### The ionisation energy, minimum direct gap and electron affinity of some films that contain chlorine

The table lists the ionisation energy, minimum direct gap and electron affinity of 10 films that contain chlorine. All values were calculated with PBE in VASP 6.6.1. The crystal structures were relaxed with PBEsol before these calculations.

| crystal | crystal structure | film | ionisation energy (eV) | minimum direct gap (eV) | electron affinity (eV) |
|---|---|---|---|---|---|
| NaCl(001) | – | 14 Å, Na at the surface | 6.69 | 5.090 | 1.6 |
| Mg3H2Cl2F2(100) | – | 7 Å, F at the surface | 6.69 | 4.711 | 2.0 |
| K2Na3Cl5(001) | – | 14 Å, K at the surface | 5.54 | 4.702 | 0.8 |
| Cs2HfCl6(111) | Fm-3m | 5.9 Å | 6.84 | 4.359 | 2.5 |
| Na2CdCl4(010) | Pbam | 11.8 Å | 7.05 | 4.053 | 3.1 |
| Mg3H2Cl4(100) | I4/mmm | 14.6 Å | 7.40 | 4.033 | 3.4 |
| Cs2BrCl(11-20) | R-3m | 7.5 Å | 5.21 | 3.730 | 1.5 |
| BaPbH2Cl2(100) | – | 9 Å, Pb at the surface | 4.95 | 2.358 | 2.7 |
| Sb2PClO(100) | P4/nmm | 3.9 Å | 4.91 | 0.774 | 4.1 |
| Si2Ge2Cl(010) | – | 13 Å, H-capped, Cl at the surface | 5.59 | 0.523 | 5.2 |

The largest electron affinity belongs to Si2Ge2Cl(010), with 5.2 eV. The smallest electron affinity belongs to K2Na3Cl5(001), with 0.8 eV. The minimum direct gap and the electron affinity tend to move in opposite directions. A crystal with a larger minimum direct gap usually has a smaller electron affinity. Cs2HfCl6(111) and Cs2BrCl(11-20) go against this trend. The minimum direct gap of Cs2HfCl6(111) is larger (4.359 eV against 3.730 eV). But its electron affinity is larger (2.5 eV against 1.5 eV). Taking only the 3 crystals that contain sodium, the mean electron affinity is 1.8 eV. Taking all the others, it is 3.1 eV.